The table lists formation energy, volume per atom, electronic permittivity and density for 12 crystals of three elements, all calculated at the PBE level with Quantum ESPRESSO.

```
crystal,formation energy (eV/atom),volume per atom (Å³),electronic relative permittivity,density (g/cm³)
HfTiO4 (I-4m2),-3.28,13.01,5.3,6.18
Na4H3I (Pm-3m),-0.28,23.08,3.2,2.00
GaAl3N4 (P3m1),-1.15,10.94,4.8,3.92
NaLuO2 (I4_1/amd),-2.86,12.71,3.6,7.51
Rb2TiCl6 (Fm-3m),-1.88,29.96,3.0,2.66
Sr4Se3S (Pm-3m),-2.08,30.34,5.0,4.24
ZrHfO4 (I-4m2),-3.45,14.45,4.2,6.39
LiAgF2 (I-42d),-1.93,13.92,2.8,4.56
Tl3I2Br (P-6m2),-0.82,42.67,5.1,6.14
LaYS3 (P3m1),-2.08,25.19,6.9,4.27
Li4SeS (R-3m),-1.31,16.75,4.1,2.29
AlInP2 (P3m1),-0.41,23.54,9.3,3.59
```

The electronic permittivity ranges from 2.8 for LiAgF2 to 9.3 for AlInP2. The electronic permittivity and the volume per atom do not follow each other in any clear way here.